## Crystals of two elements: calculated mean nearest-neighbour distance and maximum atomic spin moment

We report the mean nearest-neighbour distance and maximum atomic spin moment of 9 crystals of two elements, calculated at the r2SCAN+rVV10 level with VASP 6.6.1.

| crystal | structure | mean nearest-neighbour distance (Å) | max. spin moment of an atom (μB) |
|---|---|---|---|
| PrB6 | Pm-3m | 1.84 | 2.049 |
| MnS2 | R-3m | 2.34 | 3.158 |
| VS2 | P6_3/mmc | 2.36 | 1.013 |
| CoNi | CsCl type | 2.41 | 1.964 |
| AlCo | WC type | 2.45 | 1.022 |
| FePt | CsCl type | 2.63 | 3.288 |
| VTe2 | P6_3/mmc | 2.71 | 1.235 |
| VTe2 | P6_3mc | 2.72 | 1.595 |
| Mn3Sn | Cu3Au type | 2.85 | 3.700 |

The mean nearest-neighbour distance is largest for Mn3Sn, at 2.85 Å, and smallest for PrB6, at 1.84 Å. For the crystals listed, knowledge of the mean nearest-neighbour distance gives little indication of the maximum atomic spin moment.